Point defects in crystals that contain nitrogen: distance to the site's neighbours, gap between filled and empty levels, change in volume per atom and maximum atomic spin moment

Using PBEsol as implemented in VASP, the distance to the site's neighbours, gap between filled and empty levels, change in volume per atom and maximum atomic spin moment were computed for 6 point defects in crystals that contain nitrogen. The table summarizes these values.

```
crystal   crystal structure                      defect  mean distance to neighbours (Å)  gap between filled and empty levels (eV)  change in volume (%)  max. spin moment of an atom (μB)
Ba2H3NO6              P-62m  La-doped, cell of 24 atoms                            2.708                                     0.000                  -6.7                              0.22
AlGaInN3               Imm2  Cd-doped, cell of 30 atoms                            2.197                                     0.000                   0.2                              0.14
Al5GaN6                  R3                     4.17% C                            1.966                                     0.268                   0.7                              0.28
SiGeSnN4                 Cc  Ga-doped, cell of 28 atoms                            1.879                                     0.000                  -1.8                              0.11
Al4PN3                   Pm  Si-doped, cell of 32 atoms                            2.322                                     0.065                   4.4                              0.17
Ga5InN6                  R3  Ni-doped, cell of 24 atoms                            1.934                                     0.047                  -0.4                              1.64
```

The gap between filled and empty levels and the change in volume per atom tend to rise together: most crystals with a larger gap between filled and empty levels also have a larger change in volume per atom. A case that does not fit is that of Al5GaN6 with 4.17% C and Si-doped Al4PN3. The gap between filled and empty levels is 0.268 eV for Al5GaN6 with 4.17% C and 0.065 eV for Si-doped Al4PN3, and the change in volume per atom is 0.7 % and 4.4 %, so the crystal with the larger gap between filled and empty levels here has the smaller change in volume per atom.